### Crystals that contain sulfur: calculated effective hole mass and band gap

For 10 crystals that contain sulfur I calculated the effective hole mass and band gap with AM05, using SIESTA. The results are in the table.

```
crystal	hole mass (mₑ)	band gap (eV)
Ga3In5S8 (C2)	0.4	0.4
CdHgS2 (Cm)	0.2	0.5
Zn6Te3Se2S (P31m)	0.2	0.5
Cu2AgTeS3Cl (Cm)	0.9	0.8
MgCd4HgSe4S2 (Cm)	0.3	0.9
CuAg2TeS3Cl (Cm)	0.9	1.0
MgPbS2 (P3m1)	0.7	1.2
MgCd4HgS6 (Cm)	0.4	1.3
KS (P-62m)	1.8	1.4
KSbS2 (C2/c)	1.1	1.5
```

The band gap ranged from 0.4 eV for Ga3In5S8 up to 1.5 eV for KSbS2. There was a general tendency for a larger band gap to go with a larger effective hole mass. This did not hold for MgCd4HgS6 compared with Cu2AgTeS3Cl. With a larger band gap of 1.3 eV against 0.8 eV, MgCd4HgS6 still had a smaller effective hole mass, 0.4 mₑ against 0.9 mₑ.

With AM05, calculated band gaps tend to come out smaller than the measured values.